# Computed effective electron mass and band gap for crystals of space group P4/mmm

All values of effective electron mass and band gap in the table refer to 7 crystals of space group P4/mmm and were computed with VASP 6.6.1 at the PBEsol level. Structural relaxation preceded these calculations and was done with PBE.

```json
[
  {"crystal": "Sr2HfPbO6", "electron mass (mₑ)": 0.20, "band gap (eV)": 0.61},
  {"crystal": "Ba3Ti2SnO9", "electron mass (mₑ)": 0.64, "band gap (eV)": 1.69},
  {"crystal": "LiZr2BiO6", "electron mass (mₑ)": 0.44, "band gap (eV)": 1.74},
  {"crystal": "SrHfAl2O6", "electron mass (mₑ)": 0.57, "band gap (eV)": 2.06},
  {"crystal": "SrCaZr2O6", "electron mass (mₑ)": 0.50, "band gap (eV)": 3.24},
  {"crystal": "Ba2SrHf3O9", "electron mass (mₑ)": 0.47, "band gap (eV)": 3.48},
  {"crystal": "SrMgF4", "electron mass (mₑ)": 0.51, "band gap (eV)": 5.49}
]
```

The effective electron mass is largest for Ba3Ti2SnO9 (0.64 mₑ) and smallest for Sr2HfPbO6 (0.20 mₑ). Comparing the band gap with the effective electron mass, we find no clear trend in this table.